For 21 films that contain gallium, the band gap and electron affinity were calculated with r2SCAN using GPAW, and the results are given in the table.

| crystal | crystal structure | film | band gap (eV) | electron affinity (eV) |
|---|---|---|---|---|
| Al5GaSb6(010) | Cm | 6.6 Å | 0.3 | 4.774 |
| GaCuTe2(110) | I-42d | 6.4 Å | 0.6 | 4.568 |
| Al2GaAs3(11-20) | P3m1 | 6.0 Å | 0.6 | 4.897 |
| GaSb(10-10) | wurtzite | 11.4 Å | 0.7 | 4.014 |
| Ga2InSb3(100) | I-4m2 | 8.8 Å | 0.7 | 3.977 |
| GaIn3Sb2As2(010) | Cm | 11.0 Å | 0.8 | 4.136 |
| GaInSb2(11-20) | R3m | 8.9 Å | 0.9 | 3.918 |
| Al4GaSb5(100) | Imm2 | 8.7 Å | 1.0 | 4.045 |
| Ga3Sb2As(100) | I-4m2 | 4.2 Å | 1.0 | 4.014 |
| GaAs(110) | zinc blende | 10.2 Å | 1.1 | 4.117 |
| Ga6SbAs5(10-10) | P31m | 18.2 Å | 1.1 | 3.892 |
| Ga2GeS(110) | I-42d | 15.8 Å | 1.2 | 3.943 |
| Ga2SbAs(11-20) | P3m1 | 8.3 Å | 1.3 | 3.833 |
| GaAlAs2(11-20) | R3m | 8.1 Å | 1.4 | 4.038 |
| AlGa2As3(010) | Cmc2_1 | 10.4 Å | 1.5 | 3.758 |
| GaIn2SbAs2(010) | Cm | 4.3 Å | 1.6 | 3.635 |
| Ga3AlAs4(11-20) | P3m1 | 10.0 Å | 1.6 | 3.824 |
| GaCuS2(110) | I-42d | 11.3 Å | 1.6 | 3.875 |
| Al4GaSb4As(010) | Cm | 4.3 Å | 1.8 | 3.663 |
| Al4GaAs5(010) | Cm | 4.0 Å | 2.2 | 3.619 |
| ZnGa2S4(101) | I-42m | 4.7 Å | 2.6 | 4.037 |

The electron affinity is largest for Al2GaAs3(11-20) (4.897 eV) and smallest for Al4GaAs5(010) (3.619 eV). An inverse relation between band gap and electron affinity is seen: the crystals with a larger band gap mostly show a smaller electron affinity.

The tendency does not hold for ZnGa2S4(101) and Ga2SbAs(11-20). With a band gap of 2.6 eV, ZnGa2S4(101) exceeds Ga2SbAs(11-20) (1.3 eV), but its electron affinity, 4.037 eV, is larger than that of Ga2SbAs(11-20), 3.833 eV. The tendency is also broken by GaAs(110) and Ga2InSb3(100). The band gap of GaAs(110) (1.1 eV) is larger than that of Ga2InSb3(100) (0.7 eV), but the electron affinity of GaAs(110) (4.117 eV) is larger than the 3.977 eV reported for Ga2InSb3(100).